Calculated net spin moment per atom, degree of spin polarisation near the Fermi level and density of states near the Fermi level are given for 14 crystals of space group P-3m1, using PBEsol as implemented in FLEUR MaX-R8.1. Unlike the other columns, the mean atomic mass comes from the formula alone.

| crystal | net moment per atom (μB) | degree of spin polarisation (%) | mean atomic mass (u) | DOS within 0.2 eV of the Fermi level (states/eV per atom) |
|---|---|---|---|---|
| Sr2TiCrTe6 | 0.27 | 11.3 | 104.1 | 0.58 |
| Sr2TiMnTe6 | 0.32 | 14.2 | 104.4 | 0.58 |
| CrPtTe4 | 0.45 | 18.9 | 126.2 | 0.30 |
| Ti4Cr2CN | 0.48 | 8.5 | 40.2 | 0.71 |
| SrMn2P2 | 0.71 | 15.5 | 51.9 | 0.69 |
| CoIr | 0.81 | 10.2 | 125.6 | 1.03 |
| CoNi2 | 1.00 | 73.1 | 58.8 | 1.18 |
| Co2Ir | 1.06 | 18.0 | 103.4 | 0.95 |
| MnZnSe2 | 1.20 | 6.1 | 69.6 | 0.31 |
| SrMn2Sb2 | 1.30 | 49.5 | 88.2 | 1.20 |
| Mn3Fe2Pt | 1.83 | 72.5 | 78.6 | 0.83 |
| Fe3Co2Ni | 2.03 | 75.1 | 57.3 | 1.23 |
| Fe3Co2Pt | 2.04 | 72.8 | 80.1 | 1.05 |
| Eu3SO2 | 3.45 | 90.7 | 86.7 | 1.28 |

- Across the set, net spin moment per atom spans 0.27 μB (Sr2TiCrTe6) to 3.45 μB (Eu3SO2).
- A larger net spin moment per atom mostly goes with a higher density of states near the Fermi level, though not in every case.
- This does not hold for MnZnSe2 and Ti4Cr2CN: MnZnSe2 has the larger net spin moment per atom (1.20 μB against 0.48 μB), but its density of states near the Fermi level is lower (0.31 states/eV per atom against 0.71 states/eV per atom).
- Crystals that contain tellurium (3 in total) have a mean net spin moment per atom of 0.35 μB, against 1.45 μB for the others.